For 6 crystals of space group C2/m we ran PBE+D3(BJ) calculations in GPAW. The table shows the resulting density, net spin moment per atom and mean nearest-neighbour distance. We list the mean atomic mass for reference. It is obtained from the formula alone.

| crystal | density (g/cm³) | mean atomic mass (u) | net moment per atom (μB) | mean nearest-neighbour distance (Å) |
|---|---|---|---|---|
| Mn5SbO12 | 4.79 | 33 | 0.78 | 1.94 |
| VPtS4 | 5.98 | 62 | 0.19 | 2.38 |
| VPt2Se6 | 8.44 | 102 | 0.16 | 2.52 |
| VSn2Se4S2 | 5.50 | 74 | 0.12 | 2.55 |
| VPt2Te2Se4 | 8.64 | 112 | 0.18 | 2.55 |
| HfVSe4 | 6.96 | 91 | 0.19 | 2.55 |

On the whole, a higher mean atomic mass goes with a larger mean nearest-neighbour distance in this table. Expect some exceptions. Compare VPt2Se6 with VSn2Se4S2: VPt2Se6 has a higher mean atomic mass (102 u versus 74 u), and still its mean nearest-neighbour distance of 2.52 Å is smaller than the 2.55 Å of VSn2Se4S2.